The table lists the maximum atomic spin moment, maximum gap near the Fermi level and defect formation energy of 8 point defects in crystals that contain oxygen, calculated with PBE in CP2K.

```
crystal    crystal structure                                      defect  max. spin moment of an atom (μB)  max. gap near the Fermi level (eV)  defect formation energy (eV)
WMoO6                   P4mm   O vacancy (next to 1 W), cell of 31 atoms                               0.0                                0.27                         2.968
CaCrO4              I4_1/amd         Cr-on-Ca antisite, cell of 36 atoms                               3.5                                1.27                         4.266
NiN2O6                  Pa-3                Ni vacancy, cell of 35 atoms                               1.2                                1.38                         3.059
Li2NbBiO6                 R3           Bi interstitial, cell of 41 atoms                               0.2                                1.58                        −2.454
LiNbO3                   R3c         Li-on-Nb antisite, cell of 40 atoms                               1.0                                2.34                        11.403
AlGa3O6                   R3                Al vacancy, cell of 39 atoms                               0.5                                2.63                        11.707
YTaO4                   P2/c                 Y vacancy, cell of 23 atoms                               0.6                                3.01                        14.142
ZrHf3O8                P-4m2  Hf vacancy (site 1 of 2), cell of 47 atoms                               0.7                                3.50                        16.239
```

With some exceptions, the crystals with higher defect formation energies are also those with larger maximum gaps near the Fermi level. Compare the Cr-on-Ca antisite in CaCrO4 (defect formation energy 4.266 eV, maximum gap near the Fermi level 1.27 eV) with the Bi interstitial in Li2NbBiO6 (defect formation energy −2.454 eV, maximum gap near the Fermi level 1.58 eV). The defect formation energy is higher for the Cr-on-Ca antisite in CaCrO4, but the maximum gap near the Fermi level is smaller, contrary to the tendency. Of the crystals listed, the Hf vacancy in ZrHf3O8 has the largest maximum gap near the Fermi level, 3.50 eV, and the O vacancy in WMoO6 has the smallest, 0.27 eV.

The defects carry no charge, and the atoms added or removed are exchanged with the pure elements.